The following table contains calculated values of band gap, electron affinity and ionisation energy for 9 films that contain tin. The calculations were carried out in GPAW with PBE0@PBE. The structures were not relaxed in these calculations. They had already been relaxed with PBE.

```
crystal,crystal structure,film,band gap (eV),electron affinity (eV),ionisation energy (eV)
HfSnO4(010),P2_1/m,3.5 Å,5.222,4.2,9.428
SnSiO4(010),Cmmm,6.5 Å,3.907,5.3,9.257
SnO2(100),–,"7 Å, O at the surface",3.554,6.1,9.609
GeSnO4(010),P2_1/c,7.5 Å,3.214,6.0,9.210
SnPb2SeS2(010),Cm,4.3 Å,2.740,2.7,5.476
Li2SnN2(10-11),P-3m1,10.1 Å,2.719,2.2,4.896
SnS2(001),Fd-3m,7.9 Å,2.563,4.5,7.028
Cs2SnI6(111),Fm-3m,13.9 Å,1.933,4.9,6.807
SnPbTeSe(11-20),R3m,8.9 Å,1.901,3.4,5.254
```

For HfSnO4(010), the band gap is largest in the table, at 5.222 eV. For SnPbTeSe(11-20), it is smallest, at 1.901 eV. In general, the ionisation energy tends to be higher where the band gap is larger. This is a tendency, not a strict rule. An exception to this tendency is formed by SnPb2SeS2(010) and SnS2(001). The band gap of SnPb2SeS2(010) is larger (2.740 eV against 2.563 eV), yet its ionisation energy (5.476 eV) is lower than that of SnS2(001) (7.028 eV). When the mean band gap is taken separately, 3.974 eV is obtained for the 4 crystals that contain oxygen and 2.371 eV for the others.